The following table gives the calculated electron affinity and surface energy of 10 films with (010) faces. The calculations were carried out with LDA in SIESTA 5.4.2.

| crystal | crystal structure | film | electron affinity (eV) | surface energy (J/m²) |
|---|---|---|---|---|
| K2PdO2(010) | Immm | 10.5 Å | 1.60 | 0.7 |
| Cd2SnO4(010) | Pbam | 10.0 Å | 5.44 | 1.3 |
| MgZnO2(010) | Cm | 6.5 Å | 3.53 | 1.6 |
| ZrHfO4(010) | Pc | 5.0 Å | 3.94 | 2.1 |
| Zn2SeS(010) | Pmc2_1 | 20.5 Å | 4.18 | 0.6 |
| ZrHf3O8(010) | Cmmm | 6.9 Å | 4.03 | 1.1 |
| Zn2CdHg3Te6(010) | Cm | 6.7 Å | 3.52 | 0.4 |
| Ca2SnO4(010) | Pbam | 9.7 Å | 2.65 | 1.6 |
| TaVO5(010) | P2_1/m | 3.7 Å | 5.26 | 0.7 |
| ZnCd2Te2S(010) | Imm2 | 4.3 Å | 3.67 | 0.4 |

For MgZnO2(010) and Zn2CdHg3Te6(010) the electron affinity is practically the same, 3.53 eV against 3.52 eV. The surface energy, however, is 1.6 J/m² in the one case and 0.4 J/m² in the other. The electron affinity and the surface energy do not appear to be related in any clear way for the crystals listed here.